Maximum atomic spin moment and maximum shift of a host atom of point defects in crystals that contain yttrium

We calculated maximum atomic spin moment and maximum shift of a host atom for 10 point defects in crystals that contain yttrium with PBEsol, running Quantum ESPRESSO. The values follow.

```
crystal,crystal structure,defect,max. spin moment of an atom (μB),max. shift of a host atom (Å)
LaYP2O8,I-4m2,"P vacancy (site 1 of 2), cell of 35 atoms",0.287,1.55
LaYH6O6,P-6,"Li interstitial, cell of 29 atoms",0.027,1.32
YAsO4,I4_1/amd,"As interstitial, cell of 37 atoms",0.083,1.32
La5YO9,P3m1,"La vacancy (site 3 of 5), cell of 44 atoms",0.301,0.91
YScTa2O8,P2,"Ta vacancy (site 2 of 2), cell of 23 atoms",1.135,0.69
YScN2,P3m1,"N interstitial, cell of 37 atoms",0.143,0.58
Y2ScAlN4,P-42m,"Sc vacancy, cell of 31 atoms",0.342,0.39
YTaO4,P2/c,"Y-on-Ta antisite, cell of 24 atoms",0.435,0.35
Y2TaNbO8,P2,"Y vacancy (site 1 of 2), cell of 23 atoms",0.466,0.32
LaYTa2O8,C2,"Y-on-Ta antisite (site 1 of 2), cell of 24 atoms",0.366,0.31
```

A larger maximum shift of a host atom tends to go with a smaller maximum atomic spin moment, with some exceptions. The tendency fails for the Ta vacancy in YScTa2O8 and the Y-on-Ta antisite in LaYTa2O8: maximum shift of a host atom 0.69 Å against 0.31 Å, maximum atomic spin moment 1.135 μB against 0.366 μB. The crystal with the larger maximum shift of a host atom, the Ta vacancy in YScTa2O8, has the larger maximum atomic spin moment. Maximum atomic spin moment values of 0.301 μB for the La vacancy in La5YO9 and 0.143 μB for the N interstitial in YScN2 give another exception: the maximum atomic spin moment of the La vacancy in La5YO9 is larger, although its maximum shift of a host atom is larger (0.91 Å against 0.58 Å).